### Degree of spin polarisation near the Fermi level and density of states near the Fermi level of crystals that contain yttrium

I calculated the degree of spin polarisation near the Fermi level and density of states near the Fermi level of 6 crystals that contain yttrium with PBEsol in Quantum ESPRESSO, and the results are in the table below. These values were computed on structures that had already been relaxed with PBE.

| crystal | degree of spin polarisation (%) | DOS within 0.2 eV of the Fermi level (states/eV per atom) |
|---|---|---|
| Y2AlCo2As (P4mm) | 23.9 | 0.893 |
| YCoO3 (cubic perovskite) | 81.9 | 0.871 |
| YMn2Ge2C (P4/mmm) | 24.9 | 0.676 |
| YCoPb5 (P4/mmm) | 28.8 | 0.631 |
| LaYFe2O6 (P4/mmm) | 59.4 | 0.478 |
| YScTi2O6 (P3m1) | 83.6 | 0.449 |

The degree of spin polarisation near the Fermi level ranges from 23.9 % for Y2AlCo2As to 83.6 % for YScTi2O6. On the whole, the degree of spin polarisation near the Fermi level tends to be lower where the density of states near the Fermi level is higher.

YCoO3 and YCoPb5 go against this. The density of states near the Fermi level of YCoO3 is higher (0.871 states/eV per atom against 0.631 states/eV per atom), but its degree of spin polarisation near the Fermi level is higher than that of YCoPb5 (81.9 % against 28.8 %). For the 3 crystals that contain oxygen, the average degree of spin polarisation near the Fermi level is 75.0 %. For all the others it is 25.9 %.